### Crystals of space group Fmm2: calculated mean nearest-neighbour distance and shear modulus

Listed below are 11 crystals of space group Fmm2 together with their mean nearest-neighbour distance and shear modulus. These values were obtained from calculations with EAM performed in LAMMPS 22 Jul 2025. The column for the mean atomic mass was determined by the formula of each compound, not by the calculations.

| crystal | mean atomic mass (u) | mean nearest-neighbour distance (Å) | shear modulus (GPa) |
|---|---|---|---|
| Al3Cu2Pt | 67.19 | 2.533 | 18.07 |
| Fe4Co6NiPt | 69.23 | 2.489 | 42.84 |
| Fe2Co3Ni2Pt | 75.12 | 2.486 | 52.37 |
| CoNi12PdPt2 | 78.74 | 2.487 | 65.49 |
| Fe2CoNi2Pt3 | 109.16 | 2.522 | 48.27 |
| Ni3Au2Pd2Pt | 122.24 | 2.669 | 43.41 |
| W4Mo3 | 146.17 | 2.736 | 143.14 |
| TaW2Mo2 | 148.11 | 2.737 | 121.52 |
| NiAu2Pd2Pt3 | 156.34 | 2.720 | 49.74 |
| Ta2W2Mo | 165.11 | 2.750 | 105.73 |
| TaW3Mo | 165.68 | 2.741 | 127.24 |

- Among these crystals, Al3Cu2Pt had the lowest shear modulus (18.07 GPa) and W4Mo3 the highest (143.14 GPa).
- In most cases, a higher mean atomic mass was accompanied by a higher shear modulus.
- A comparison of Ni3Au2Pd2Pt and Fe2Co3Ni2Pt gave a contrary result: Ni3Au2Pd2Pt had a higher mean atomic mass (122.24 u, against 75.12 u for Fe2Co3Ni2Pt), but its shear modulus was lower (43.41 GPa, against 52.37 GPa).
- Separating the 4 crystals that contain molybdenum from the others gave a mean shear modulus of 124.41 GPa for the former and 45.74 GPa for the latter.